Calculations with PBE, run in SIESTA, provide the formation energy and elastic constant C11 of the 8 crystals that contain sodium in the table below.

| crystal | structure | formation energy (eV/atom) | C11 (GPa) |
|---|---|---|---|
| Na4Mg2CS2 | P4/mmm | −0.2129 | 70.84 |
| NaSnP | P6_3mc | −0.3229 | 72.12 |
| NaLiS | P6_3/mmc | −1.2209 | 76.62 |
| NaInO | half-Heusler | −0.6991 | 90.88 |
| Na2O | antifluorite | −1.2592 | 101.59 |
| NaLuO2 | I4_1/amd | −2.8235 | 188.29 |
| NaPt2 | cubic Laves | −0.3507 | 193.42 |
| NaLiTa2O4 | P-3m1 | −2.3367 | 411.60 |

The lowest formation energy belongs to NaLuO2 (−2.8235 eV/atom), the highest formation energy to Na4Mg2CS2 (−0.2129 eV/atom). Crystals with a higher formation energy mostly have a lower elastic constant C11. Compare NaPt2 with NaLiS: the formation energy is −0.3507 eV/atom for NaPt2 and −1.2209 eV/atom for NaLiS, while the elastic constant C11 is 193.42 GPa and 76.62 GPa. So the crystal with the higher formation energy here has the higher elastic constant C11. The mean formation energy is −1.7796 eV/atom among the 4 crystals that contain oxygen, compared with −0.5269 eV/atom among the others.